Results for mean nearest-neighbour distance and ionisation energy of films that contain indium

The mean nearest-neighbour distance and ionisation energy of 8 films that contain indium have been calculated with r2SCAN, using VASP 6.6.1. The results are collected in the following table.

```
crystal            crystal structure    film  mean nearest-neighbour distance (Å)  ionisation energy (eV)
GaInSb2(11-20)                   R3m   9.1 Å                               2.6971                   4.782
In5As4P(11-20)                   R3m   8.6 Å                               2.5977                   5.205
In3SbP2(010)                    Imm2  19.3 Å                               2.5942                   4.772
AlIn2SbAs2(11-20)               P3m1   8.6 Å                               2.5835                   5.092
AlIn2As3(010)                   Imm2   6.3 Å                               2.5392                   5.194
Ga2InSbAs2(11-20)               P3m1   6.4 Å                               2.5277                   5.125
YSc2AlInN5(010)                 Imm2   9.2 Å                               2.1829                   3.918
In2O3(100)                      C2/m   5.8 Å                               2.0898                   6.494
```

The ionisation energy does not follow the mean nearest-neighbour distance in any clear way here. The lowest ionisation energy was calculated for YSc2AlInN5(010) and the highest for In2O3(100), with values of 3.918 eV and 6.494 eV respectively.